### Calculated values of elastic constant C11 and elastic constant C44 across crystals of space group R-3m

The table that follows reports the elastic constant C11 and elastic constant C44 of 19 crystals of space group R-3m, each calculated with MACE-MPA-0 in MACE.

```
crystal,C11 (GPa),C44 (GPa)
HgPb2B2O6,137,6
Bi,50,7
BaAu4P2,89,10
SrZnS2,71,17
Al2RuB6,435,18
ZnPb6Se7,40,19
MnCoNi6,327,39
Al3Co,141,42
LaCdPO,141,44
Co4Ag3Pd,264,49
Zr2Co3Ni,260,52
MgZn4O5,286,59
Lu2BiP,107,63
Al2PN,146,73
Mg4MnO5,292,79
VMoN2,409,112
TaNbAl2Fe4,418,118
Zr3CrN4,393,123
HfNb4C5,545,209
```

As a rule, though not without exceptions, a higher elastic constant C44 goes along with a higher elastic constant C11 in this set. Compare Al2PN with Al2RuB6. The elastic constant C44 is higher for Al2PN (73 GPa against 18 GPa), but the elastic constant C11 of Al2PN is lower (146 GPa against 435 GPa).

The comparison of Lu2BiP with MnCoNi6 departs from the tendency as well, since Lu2BiP has the higher elastic constant C44, 63 GPa compared with 39 GPa, while its elastic constant C11 is lower, at 107 GPa against 327 GPa. For the 3 crystals that contain nitrogen, the mean elastic constant C44 comes to 103 GPa, against 52 GPa for all others.